### Point defects in crystals that contain copper, defect formation energy, outward shift of the neighbours and density of states near the Fermi level

We ran PBEsol calculations in the unnamed plane-wave code for 13 point defects in crystals that contain copper. The table gives the resulting defect formation energy, outward shift of the neighbours and density of states near the Fermi level for each of them.

```
crystal       crystal structure                                                                       defect  defect formation energy (eV)  mean outward shift of neighbours (Å)  DOS within 0.4 eV of the Fermi level (states/eV per atom)
Ba2Cu3O5                   Cmmm                                    O vacancy (site 3 of 3), cell of 49 atoms                         2.336                                  0.06                                                      0.277
CuAu5Sn6                    R-3                                   Au vacancy (site 3 of 3), cell of 23 atoms                         0.660                                 -0.11                                                      0.363
Cu3Ge                  P6_3/mmc                                          Cu-on-Ge antisite, cell of 24 atoms                        -0.025                                 -0.02                                                      0.297
Fe2Co3Cu3                  P4mm            Fe-on-Cu antisite (next to 2 Co, 6 Cu and 4 Fe), cell of 32 atoms                        -0.097                                 -0.01                                                      0.871
ZnCu                       R-3m                                          Zn-on-Cu antisite, cell of 32 atoms                         0.148                                  0.02                                                      0.263
ScCu2N2Cl                 P-6m2                                                 Cl vacancy, cell of 23 atoms                         1.164                                  0.19                                                      0.763
NbCuPd6                  P4/mmm                  Cu-on-Pd antisite (next to 4 Cu and 8 Pd), cell of 32 atoms                         0.058                                 -0.02                                                      0.702
AlNiCu2                   F-43m                         Cu vacancy (next to 4 Cu and 4 Ni), cell of 31 atoms                         1.322                                 -0.09                                                      0.428
LaCu7O12                   Im-3                            La-on-Cu antisite (4-fold site), cell of 40 atoms                        -5.323                                  0.37                                                      0.445
Al2CoCu                  P4/mmm                                          Cu-on-Co antisite, cell of 32 atoms                         0.802                                  0.04                                                      0.398
Cu2Ag10Sn3Sb                 Pm                            Sb-on-Sn antisite (site 3 of 3), cell of 32 atoms                         0.260                                  0.02                                                      0.242
ZnCuS2                     P3m1  Cu-on-Zn antisite, +2% biaxial strain in the (0001) plane, cell of 36 atoms                         1.308                                 -0.06                                                      0.564
Sr3Fe2CuO6               P4/mmm                                   O vacancy (next to 2 Fe), cell of 47 atoms                         4.472                                  0.04                                                      0.450
```

There is no clear connection between the defect formation energy and the density of states near the Fermi level of these crystals. Looking at the defect formation energy column, the values range from -5.323 eV for the La-on-Cu antisite in LaCu7O12 up to 4.472 eV for the O vacancy in Sr3Fe2CuO6.

All defects here are neutral. Their energies refer to atoms exchanged with the pure elements.